**Point defects in crystals that contain indium: maximum gap near the Fermi level and maximum shift of a host atom**

For 19 point defects in crystals that contain indium, the maximum gap near the Fermi level and maximum shift of a host atom were calculated with PBEsol in the unnamed code, and the results are collected below.

| crystal | crystal structure | defect | max. gap near the Fermi level (eV) | max. shift of a host atom (Å) |
|---|---|---|---|---|
| Y2GaInN4 | R-3m | Y interstitial, cell of 33 atoms | 0.538 | 4.639 |
| AlGaIn2N4 | P2_1 | Al interstitial, cell of 33 atoms | 0.629 | 1.430 |
| Ba3In2SeO5 | P4/mmm | Ba interstitial, cell of 34 atoms | 0.892 | 1.174 |
| GaInCu2O4 | Pmma | O vacancy (next to 1 Cu, 2 Ga and 1 In), cell of 31 atoms | 0.855 | 0.808 |
| Sc2Ga5InN8 | P-42m | N interstitial, cell of 33 atoms | 0.615 | 0.721 |
| In2SiGeO7 | Cm | O vacancy (site 2 of 5), cell of 32 atoms | 2.183 | 0.719 |
| Al4In3As7 | R3m | H interstitial, cell of 43 atoms | 0.664 | 0.556 |
| GaInO3 | Cm | O vacancy (site 2 of 6), cell of 29 atoms | 1.867 | 0.435 |
| Al5In2As4P3 | R3m | P vacancy (next to 1 Al and 3 In), cell of 41 atoms | 0.302 | 0.432 |
| Al3In4Sb7 | Cm | Al vacancy (site 1 of 3), cell of 41 atoms | 0.305 | 0.421 |
| Al2InAs3 | P3m1 | In interstitial, cell of 55 atoms | 0.408 | 0.342 |
| In2O3 | R-3c | O vacancy, cell of 39 atoms | 1.011 | 0.193 |
| AlInO3 | P6_3/mmc | Al-on-In antisite, cell of 40 atoms | 2.232 | 0.180 |
| Al4GaInAs2P4 | C2 | Ga interstitial, cell of 49 atoms | 0.592 | 0.152 |
| InCu7O4 | C2/m | Cu vacancy (site 2 of 4), cell of 23 atoms | 0.312 | 0.119 |
| Ga2InN3 | Cm | Cu interstitial, cell of 25 atoms | 0.247 | 0.113 |
| ScInCdO4 | R3m | Cd vacancy, cell of 48 atoms | 1.387 | 0.100 |
| Sc2GaInO6 | R3 | In-on-Sc antisite (site 1 of 2), cell of 40 atoms | 3.107 | 0.069 |
| Sc3In2N5 | Immm | Sc-on-In antisite, cell of 30 atoms | 1.091 | 0.065 |

Among these crystals, the Cu interstitial in Ga2InN3 has the smallest maximum gap near the Fermi level, 0.247 eV, and the In-on-Sc antisite in Sc2GaInO6 the largest, 3.107 eV. In this table, the maximum shift of a host atom and the maximum gap near the Fermi level show no clear relation to each other. If we separate the 9 crystals that contain oxygen from the rest, their mean maximum gap near the Fermi level is 1.538 eV, compared with 0.539 eV for the rest.